**Computed band gaps for crystals that contain magnesium**

Using r2SCAN+D3(BJ) in GPAW, we calculated the band gaps of 12 crystals that contain magnesium, and the results are collected in the table below. Each structure had first been relaxed with PBEsol, a separate method from that used for the calculations themselves. The mean atomic mass needs no calculation of this kind, as it follows from the formula alone.

\begin{tabular}{lrrr}
\hline
crystal & structure & band gap (eV) & mean atomic mass (u) \\
\hline
MgF2 & fluorite & 7.3 & 20.77 \\
MgHgS2 & P6\_3mc & 1.2 & 72.25 \\
MgPbSeC & R3m & 0.0 & 80.62 \\
MgZnO2 & P-6m2 & 1.8 & 30.42 \\
MgTe & rock salt & 1.0 & 75.95 \\
LiMgSn & half-Heusler & 0.0 & 49.98 \\
Mg3SeS2 & I-4m2 & 3.7 & 36.00 \\
K2MgCl2F2 & I4/mmm & 5.7 & 30.20 \\
Mg4SiSnO8 & F-43m & 4.0 & 26.57 \\
MgZnSe2 & R3m & 2.3 & 61.91 \\
MgGeN2 & I-42d & 3.2 & 31.24 \\
Mg2AsI & R3m & 1.3 & 62.61 \\
\hline
\end{tabular}

Where the mean atomic mass is higher, the band gap is usually smaller. The trend is not without exceptions. The mean atomic mass of MgHgS2 is higher than that of LiMgSn, 72.25 u compared with 49.98 u, but the band gap of MgHgS2 is larger: 1.2 eV against 0.0 eV. MgZnO2 and K2MgCl2F2 have almost the same mean atomic mass, 30.42 u and 30.20 u, yet their band gap differs clearly: 1.8 eV against 5.7 eV. These results do not reveal whether each crystal can be produced in practice. A few of them exist only on paper.